# Table of mean nearest-neighbour distance, density of states near the Fermi level and work function: films with (001) faces

The table gives mean nearest-neighbour distance, density of states near the Fermi level and work function for 13 films with (001) faces, calculated with PBEsol in VASP 6.6.1.

\begin{tabular}{lrrrrr}
\hline
crystal & crystal structure & film & mean nearest-neighbour distance (Å) & DOS within 0.2 eV of the Fermi level (states/eV per atom) & work function (eV) \\
\hline
YSb(001) & – & 12 Å, Y at the surface & 3.0219 & 0.1 & 4.175 \\
TaAg(001) & P4/nmm & 18.1 Å & 2.7773 & 1.1 & 4.666 \\
Ta(001) & bcc & 10.0 Å & 2.7668 & 0.8 & 3.885 \\
Ir(001) & fcc & 21.1 Å & 2.6846 & 1.0 & 5.675 \\
Al3CdAu4(001) & – & 12 Å, Cd at the surface & 2.5905 & 0.3 & 3.964 \\
Cu2Pt(001) & I4/mmm & 19.6 Å & 2.5255 & 0.4 & 4.515 \\
Fe2As(001) & P4/nmm & 5.8 Å & 2.4536 & 0.7 & 4.261 \\
Zn2Ni3Sn2(001) & C2/m & 9.4 Å & 2.4441 & 0.5 & 4.365 \\
AlCo(001) & P2\_13 & 11.4 Å & 2.3603 & 1.1 & 4.588 \\
Co3Se4(001) & C2/m & 15.8 Å & 2.2994 & 0.8 & 5.069 \\
Nb2CN(001) & Pmmn & 6.3 Å & 2.1271 & 0.6 & 3.382 \\
TiTa2N3(001) & I4/mmm & 19.5 Å & 2.1134 & 0.4 & 3.025 \\
Si3GeC6(001) & – & 8 Å, Ge at the surface & 1.6595 & 0.3 & 4.784 \\
\hline
\end{tabular}

Knowing the density of states near the Fermi level of a crystal in this table says little about its mean nearest-neighbour distance. The smallest mean nearest-neighbour distance is that of Si3GeC6(001), 1.6595 Å. The largest is that of YSb(001), 3.0219 Å.